6 films with (100) faces, each with its surface energy, mean nearest-neighbour distance and ionisation energy. The numbers come from my PW91 calculations in SIESTA.

| crystal | crystal structure | film | surface energy (J/m²) | mean nearest-neighbour distance (Å) | ionisation energy (eV) |
|---|---|---|---|---|---|
| Na5I2Cl3(100) | C2/m | 18.4 Å | 0.3 | 2.841 | 6.5 |
| MgZnTe2(100) | Pmn2_1 | 4.5 Å | 0.3 | 2.668 | 5.8 |
| CuSbS2(100) | Pnma | 9.2 Å | 0.4 | 2.382 | 4.6 |
| SnO2(100) | rutile | 12.0 Å | 1.1 | 2.089 | 7.8 |
| MnO2(100) | rutile | 4.5 Å | 1.0 | 1.825 | 6.6 |
| Al2O3(100) | C2/m | 5.8 Å | 0.8 | 1.805 | 7.2 |

The mean nearest-neighbour distance ranges from 1.805 Å for Al2O3(100) to 2.841 Å for Na5I2Cl3(100). Where the surface energy is higher, the mean nearest-neighbour distance is mostly smaller. SnO2(100) and Al2O3(100) go against this. SnO2(100) has the higher surface energy (1.1 J/m² against 0.8 J/m²), yet its mean nearest-neighbour distance is larger: 2.089 Å against 1.805 Å.